**Crystals of space group P4/nmm: minimum direct gaps**

The table holds 6 crystals of space group P4/nmm. It lists their minimum direct gaps. GPAW was used to compute these with rSCAN. The crystal structures were relaxed beforehand with r2SCAN. Unlike the other values, the mean atomic mass is not computed. It comes from the formula alone.

```
crystal  minimum direct gap (eV)  mean atomic mass (u)
NaMgSb                     1.581                 56.35
ScGaN2                     0.826                 35.67
CsMgSb                     1.220                 92.99
ScAlN2                     0.644                 24.99
RbMgSb                     1.520                 77.18
ScInN2                     1.020                 46.95
```

The mean atomic mass mostly grows with the minimum direct gap. A few crystals may break this pattern. Compare NaMgSb with CsMgSb. The minimum direct gap is larger for NaMgSb, at 1.581 eV against 1.220 eV. The mean atomic mass of NaMgSb, 56.35 u, is nevertheless lower than that of CsMgSb, 92.99 u. In the series ScAlN2 0.644 eV, ScGaN2 0.826 eV, ScInN2 1.020 eV, one element moves down its group. The minimum direct gap increases every time. The minimum direct gap ranges from 0.644 eV to 1.581 eV. The low end is ScAlN2. The high end is NaMgSb. The 3 crystals that contain antimony have a mean minimum direct gap of 1.440 eV. The remaining crystals average 0.830 eV.